## Computed density of states near the Fermi level and maximum atomic spin moment of point defects in crystals that contain cobalt

I calculated density of states near the Fermi level and maximum atomic spin moment for 9 point defects in crystals that contain cobalt with PBE, using SIESTA. The results are collected in the table below. The geometries had been relaxed with PBEsol before I ran these calculations.

```
crystal      crystal structure                               defect  DOS within 0.4 eV of the Fermi level (states/eV per atom)  max. spin moment of an atom (μB)
Fe2Co3Ni3                P-4m2                             16.7% Al                                                        0.9                               2.8
Co9Pd5                    P3m1                             11.1% Fe                                                        1.0                               2.7
FeCoNi                    I4mm                               20% Zn                                                        1.0                               2.6
Co2NiIr                   P3m1                               25% Fe                                                        1.2                               2.5
Co2Rh                     P3m1                               25% Ni                                                        1.1                               1.9
CoNiPt                    P3m1                             11.1% Cu                                                        1.1                               1.8
HfCo4Mo                  F-43m  Co-on-Mo antisite, cell of 24 atoms                                                        1.5                               1.5
Al2CoCu3                  R-3m                             8.33% Pt                                                        0.7                               0.9
Al5Co2Ni2Ir                R3m                               20% Sn                                                        0.6                               0.0
```

The largest value of density of states near the Fermi level in this set, 1.5 states/eV per atom, is that of the Co-on-Mo antisite in HfCo4Mo. The smallest, 0.6 states/eV per atom, is that of Al5Co2Ni2Ir with 20% Sn. No clear connection between the maximum atomic spin moment and the density of states near the Fermi level shows up in these results.